This table holds the density and volume per atom of 10 crystals that contain niobium, calculated with r2SCAN in VASP 6.6.1.

```
crystal        structure  density (g/cm³)  volume per atom (Å³)
ZrHf2Nb             Pmm2            10.47                 21.46
NbSe               Pm-3m             6.70                 21.29
Nb2O5             I4/mmm             3.35                 18.82
Nb3In              Pm-3n             8.74                 18.69
CsNbO3              P4mm             5.03                 18.07
NbRu                R-3m            10.16                 15.85
Sr4TaNbAl2O12     I4/mmm             5.99                 12.06
Nb5MoN6            P-6m2             8.31                 10.74
Ti4NbC2N3            R3m             5.80                 10.03
Nb2VN3              C2/m             7.72                  9.99
```

ZrHf2Nb has the highest density in the table, 10.47 g/cm³, and Nb2O5 has the lowest density, 3.35 g/cm³. Set side by side, the densities and volumes per atom of these crystals show no clear pattern. Mean atomic mass over volume per atom gives the density. In u and Å³ this needs a factor of 1.6605 to come out in g/cm³. Taking only the 3 crystals that contain oxygen, I get a mean density of 4.79 g/cm³, against 8.27 g/cm³ for all other entries.